## Computed density, band gap and lattice parameter a of crystals of space group Pbcn

We calculated density, band gap and lattice parameter a for 6 crystals of space group Pbcn with WC in SIESTA, and the results are collected in the table below.

```
crystal  density (g/cm³)  band gap (eV)  a (Å)
W2C               16.904           0.00   4.72
Mo2C               9.156           0.00   4.71
Ta2C              15.171           0.00   4.90
GeO2               6.115           1.31   4.36
TaAlO4             7.493           3.22   4.46
MgH2               1.472           3.43   4.48
```

In most cases a higher density goes along with a larger lattice parameter a. W2C and Ta2C are a case where it does not hold. W2C has 16.904 g/cm³ for density and Ta2C has 15.171 g/cm³, yet the lattice parameter a of W2C is smaller, at 4.72 Å against 4.90 Å.